## Change in volume per atom and distance to the site's neighbours of point defects in crystals that contain oxygen, calculated values

For 9 point defects in crystals that contain oxygen, the change in volume per atom and distance to the site's neighbours were computed with r2SCAN in the unnamed code. The table shows them.

\begin{tabular}{lrrrr}
\hline
crystal & crystal structure & defect & change in volume (\%) & mean distance to neighbours (Å) \\
\hline
Ca4Bi2O & I4/mmm & 10\% Te & 0.00 & 3.3651 \\
IrO2 & P4\_2/mnm & As-doped, cell of 24 atoms & 5.62 & 2.1960 \\
HfNb3O6 & R-3 & Lu-doped, cell of 40 atoms & 0.62 & 2.1848 \\
LaYAl2O6 & R32 & Cd-doped, cell of 40 atoms & 4.27 & 2.1492 \\
Hf2WMoO10 & Cm & Zr-doped, cell of 28 atoms & 0.15 & 2.1327 \\
V2O3 & R-3c & 25\% Mn & 0.92 & 2.1239 \\
BaTiO3 & R3m & 7.14\% Si & 0.81 & 2.0267 \\
ZnSnO3 & R-3 & Nb-doped, cell of 40 atoms & 0.80 & 2.0198 \\
Ta2O5 & Pmmn & 12.5\% Pt & -0.81 & 1.9600 \\
\hline
\end{tabular}

Ca4Bi2O with 10% Te has the largest distance to the site's neighbours in the table (3.3651 Å). The smallest distance to the site's neighbours belongs to Ta2O5 with 12.5% Pt (1.9600 Å). In this table the distance to the site's neighbours and the change in volume per atom show no clear relation.